Below are 15 crystals that contain iron. For each one the density, Poisson's ratio and transverse speed of sound were calculated with PBEsol, using the unnamed code.

\begin{tabular}{lrrrr}
\hline
crystal & structure & density (g/cm³) & Poisson's ratio & transverse speed of sound (km/s) \\
\hline
FeCo2Pb & Heusler & 11.6 & 0.40 & 1.715 \\
MnFe2Ge & Heusler & 9.0 & 0.38 & 2.647 \\
V2Fe2BiSb & P-4m2 & 9.3 & 0.38 & 2.182 \\
Fe2CoGe & F-43m & 9.0 & 0.33 & 3.095 \\
AlIn2Fe3Co6 & Immm & 8.8 & 0.32 & 3.019 \\
MnFe3 & Fm-3m & 8.6 & 0.31 & 3.519 \\
FePbO2 & P4/mmm & 8.9 & 0.30 & 2.457 \\
FeCo4Ni4 & I4/mmm & 9.3 & 0.29 & 3.447 \\
Ba2Fe2Se2OF2 & I4/mmm & 6.0 & 0.28 & 2.393 \\
Sc2Zn4FeGe2 & I4/mmm & 6.2 & 0.28 & 2.828 \\
TiFePb2O6 & P4/mmm & 8.8 & 0.28 & 3.214 \\
LaFe2As2 & I4/mmm & 8.0 & 0.27 & 2.816 \\
FeSiGe & I4/mmm & 6.6 & 0.23 & 4.050 \\
Fe2TeSO8F2 & C2 & 4.0 & 0.20 & 2.812 \\
FeP2 & Pnnm & 5.3 & 0.18 & 5.607 \\
\hline
\end{tabular}

Of all the crystals, FeCo2Pb has the highest density. It is 11.6 g/cm³. At the other end stands Fe2TeSO8F2, with 4.0 g/cm³. The Poisson's ratio and the density mostly rise together. A crystal with a higher Poisson's ratio usually has a higher density. Not every pair follows the trend. Take AlIn2Fe3Co6 and FeCo4Ni4, with a Poisson's ratio of 0.32 and 0.29. The density values are 8.8 g/cm³ and 9.3 g/cm³. So the density of AlIn2Fe3Co6 is lower, against the trend. Likewise, Ba2Fe2Se2OF2 does not follow the trend when set beside LaFe2As2. It has a higher Poisson's ratio (0.28 against 0.27). Yet its density is lower (6.0 g/cm³ against 8.0 g/cm³). On average, the density is 9.7 g/cm³ for the crystals that contain cobalt, of which there are 4. It is 7.3 g/cm³ for the rest.